**Table of lattice parameter a and density for crystals of space group I-42m that contain oxygen**

For 7 crystals of space group I-42m that contain oxygen, we calculated the lattice parameter a and density with revPBE in SIESTA 5.4.2, and the results are listed in the table.

```
crystal    a (Å)  density (g/cm³)
Hf3TiO8     5.07              8.7
Zr3GeO8     5.08              5.7
Zr2GeSnO8   5.09              6.0
Hf3NbO8     5.12              9.1
ZrHf3O8     5.13              9.0
Hf3SnO8     5.14              9.2
RbZr2InO6   5.80              5.7
```

The density and the lattice parameter a of these crystals do not follow each other in any clear way. If we sort the table by lattice parameter a, RbZr2InO6 comes out on top with 5.80 Å and Hf3TiO8 at the bottom with 5.07 Å.